For 18 crystals that contain copper, the density, density of states near the Fermi level and mean nearest-neighbour distance were calculated with LDA, using CP2K 2026.2, and are listed below. The column of mean atomic mass is derived from the formula alone. Not all of these crystals are necessarily possible to make. Calculations of this type cannot decide that, and some exist only on paper.

| crystal | structure | mean atomic mass (u) | density (g/cm³) | DOS within 0.2 eV of the Fermi level (states/eV per atom) | mean nearest-neighbour distance (Å) |
|---|---|---|---|---|---|
| YInCu2 | Heusler | 82.70 | 8.117 | 0.330 | 2.8011 |
| Al4Cu | I4/m | 34.29 | 3.916 | 0.339 | 2.6979 |
| Al4Cu | Immm | 34.29 | 3.920 | 0.387 | 2.6800 |
| CuBiTe2 | R3m | 131.93 | 7.021 | 0.399 | 2.6712 |
| InCuAg | P3m1 | 95.41 | 9.523 | 0.307 | 2.6619 |
| TiCu | WC type | 55.71 | 6.934 | 1.008 | 2.6191 |
| NiCu5Sn2 | Pmm2 | 76.73 | 9.638 | 0.333 | 2.5638 |
| Al2Cu | P2_1/m | 39.17 | 4.726 | 0.277 | 2.5484 |
| GaCu6Sb | Pmm2 | 71.59 | 9.229 | 0.261 | 2.5455 |
| LaCu2Si2 | I4/mmm | 64.43 | 6.558 | 0.264 | 2.5370 |
| AlCu | P2/m | 45.26 | 5.885 | 0.316 | 2.5137 |
| ZnCu | CsCl type | 64.46 | 8.915 | 0.235 | 2.4985 |
| CuSn3O4 | P4mm | 60.46 | 6.384 | 0.206 | 2.1016 |
| Mg2ZnCuO4 | P4/mmm | 30.19 | 5.436 | 0.168 | 2.0947 |
| LaCuO3 | cubic perovskite | 50.09 | 7.555 | 0.215 | 2.0596 |
| CuO2 | R-3m | 31.85 | 5.609 | 0.823 | 1.9164 |
| CuTe2C2N2 | C2/m | 52.97 | 4.503 | 0.128 | 1.5068 |
| InCuH2O2 | C2 | 35.40 | 5.425 | 0.043 | 1.3656 |

Crystals with a higher density of states near the Fermi level tend to have a larger mean nearest-neighbour distance. CuO2 and Al2Cu depart from this tendency. The density of states near the Fermi level of CuO2 is higher (0.823 states/eV per atom against 0.277 states/eV per atom), but its mean nearest-neighbour distance is smaller (1.9164 Å against 2.5484 Å). TiCu shows the highest density of states near the Fermi level in the table, 1.008 states/eV per atom. The lowest density of states near the Fermi level, 0.043 states/eV per atom, belongs to InCuH2O2.